### Crystals that contain cadmium and their calculated band gap and mean nearest-neighbour distance

For 13 crystals that contain cadmium the table gives band gap and mean nearest-neighbour distance. The numbers were calculated with OFR2, run in VASP. The mean atomic mass column comes from the formula alone, not from the calculations.

```
crystal,structure,band gap (eV),mean nearest-neighbour distance (Å),mean atomic mass (u)
Zn5CdO6,R32,0.54,1.988,44.6
MgCdS2,Cm,2.23,2.454,50.2
ZnCdO2,P-6m2,0.00,2.130,52.4
ZnCd5O6,R32,0.00,2.137,60.3
CdS,P6_3mc,1.20,2.533,72.2
Cd4SeS3,Cm,1.07,2.543,78.1
GaCdAsSe,R3m,0.40,2.487,84.0
Cd3SnO,Pm-3m,0.00,2.511,94.4
Cd4TeSe3,P-43m,0.69,2.666,101.8
Cd2TeSe,P-4m2,0.69,2.694,107.8
Cd4Te3Se,Cm,0.71,2.727,113.9
Cd4Te3Se,P-43m,0.80,2.719,113.9
CdAu2SnTe4,I-42m,0.00,2.735,141.9
```

Sort by mean nearest-neighbour distance and the mean atomic mass mostly climbs along, though a few crystals step out of line. CdS breaks this: its mean nearest-neighbour distance is larger than that of GaCdAsSe, 2.533 Å against 2.487 Å, yet its mean atomic mass is lower, 72.2 u against 84.0 u. CdAu2SnTe4 has the largest mean nearest-neighbour distance in the table, 2.735 Å, while Zn5CdO6 has the smallest, 1.988 Å.